Volumes per atom across crystals of space group Pmm2 that contain phosphorus

This entry covers 6 crystals of space group Pmm2 that contain phosphorus. Their volumes per atom come from CHGNet 0.3.0 calculations run in the chgnet package. The column for the mean atomic mass is taken from the formula rather than from the calculations.

```
crystal,mean atomic mass (u),volume per atom (Å³)
ZrHfW2P4,95.16,16.271
Ga4As3P,66.83,22.850
AlInAsP,61.92,24.721
Al3InAs2P2,50.94,23.333
Al4As3P,45.46,22.711
AlGa3P4,45.01,20.823
```

The mean atomic mass does not follow the volume per atom in any clear way here. Of all the crystals listed, AlInAsP comes out with the largest volume per atom (24.721 Å³), while ZrHfW2P4 has the smallest (16.271 Å³). Ga4As3P and Al4As3P have nearly the same volume per atom (22.850 Å³ and 22.711 Å³) but clearly different mean atomic masses (66.83 u and 45.46 u).